The table lists the mean nearest-neighbour distance, maximum zone-centre phonon frequency without LO shift and minimum optical phonon frequency of 15 crystals of three elements. We calculate all values with PBEsol in VASP.

<table>
<tr><th>crystal</th><th>structure</th><th>mean nearest-neighbour distance (Å)</th><th>max. phonon at Γ, no LO shift (cm⁻¹)</th><th>min. optical phonon at Γ (cm⁻¹)</th></tr>
<tr><td>W2MoO9</td><td>P-3m1</td><td>1.899</td><td>1033.24</td><td>-315.2</td></tr>
<tr><td>NaClO4</td><td>P4_2/nmc</td><td>1.636</td><td>1107.26</td><td>-84.0</td></tr>
<tr><td>GeSnTe2</td><td>P4/mmm</td><td>3.054</td><td>105.33</td><td>-81.6</td></tr>
<tr><td>Sr2PbO4</td><td>I4/mmm</td><td>2.188</td><td>632.28</td><td>-65.0</td></tr>
<tr><td>SrTiO3</td><td>R-3c</td><td>2.085</td><td>819.87</td><td>-62.7</td></tr>
<tr><td>KLiTe2</td><td>P6_3/mmc</td><td>3.019</td><td>195.13</td><td>-37.9</td></tr>
<tr><td>BaSiF6</td><td>R-3m</td><td>1.840</td><td>708.98</td><td>11.4</td></tr>
<tr><td>Cd2PbS3</td><td>I-4m2</td><td>2.584</td><td>270.78</td><td>19.7</td></tr>
<tr><td>CsMgCl3</td><td>P6_3/mmc</td><td>2.712</td><td>381.64</td><td>33.4</td></tr>
<tr><td>AuBiS2</td><td>R-3m</td><td>2.718</td><td>251.46</td><td>53.8</td></tr>
<tr><td>Sc3InO6</td><td>Cm</td><td>2.042</td><td>657.93</td><td>69.1</td></tr>
<tr><td>Ta2GaMo</td><td>Heusler</td><td>2.764</td><td>209.64</td><td>96.8</td></tr>
<tr><td>Ag2PdSn</td><td>Heusler</td><td>2.823</td><td>157.39</td><td>104.8</td></tr>
<tr><td>TaNbCo6</td><td>P4/mmm</td><td>2.534</td><td>268.64</td><td>140.5</td></tr>
<tr><td>Sc2ZnGa</td><td>Heusler</td><td>2.859</td><td>235.79</td><td>148.0</td></tr>
</table>

The mean nearest-neighbour distance ranges from 1.636 Å for NaClO4 up to 3.054 Å for GeSnTe2. Crystals with a higher maximum zone-centre phonon frequency without LO shift tend to have a smaller mean nearest-neighbour distance. Compared with TaNbCo6, CsMgCl3 goes against the trend. It has a higher maximum zone-centre phonon frequency without LO shift, 381.64 cm⁻¹ instead of 268.64 cm⁻¹, and still its mean nearest-neighbour distance of 2.712 Å is larger than the 2.534 Å of TaNbCo6. The table reports imaginary frequencies with a minus sign. Such a frequency tells us that this form of the structure is not stable.